Calculations with LDA+SOC in GPAW 26.7.0 gave the band gaps shown here. The table contains 8 crystals that contain aluminium. The structures used here come from an earlier relaxation with PBEsol. The column with the mean atomic mass comes from the formula alone.

| crystal | structure | band gap (eV) | mean atomic mass (u) |
|---|---|---|---|
| Al2GaSb3 | P3m1 | 0.16 | 81.49 |
| AlGa5As6 | P3m1 | 0.36 | 68.76 |
| Al2GaAs3 | P3m1 | 0.87 | 58.08 |
| Al2In2AsP3 | P3m1 | 1.14 | 56.43 |
| AlSbPN | P3m1 | 0.00 | 48.43 |
| Al3As2P | Imm2 | 1.26 | 43.63 |
| Al3As2P | Cm | 1.23 | 43.63 |
| Al2GaP3 | P3m1 | 1.41 | 36.10 |

Crystals with a higher mean atomic mass mostly have a smaller band gap. This is a tendency, and exceptions occur. Against the trend, the band gap of AlGa5As6 is larger than that of AlSbPN, at 0.36 eV against 0.00 eV. This holds although the mean atomic mass of AlGa5As6 is higher, at 68.76 u against 48.43 u. Consider the series Al2GaP3 1.41 eV, Al2GaAs3 0.87 eV, Al2GaSb3 0.16 eV. One element moves down its group, and the band gap falls at every step.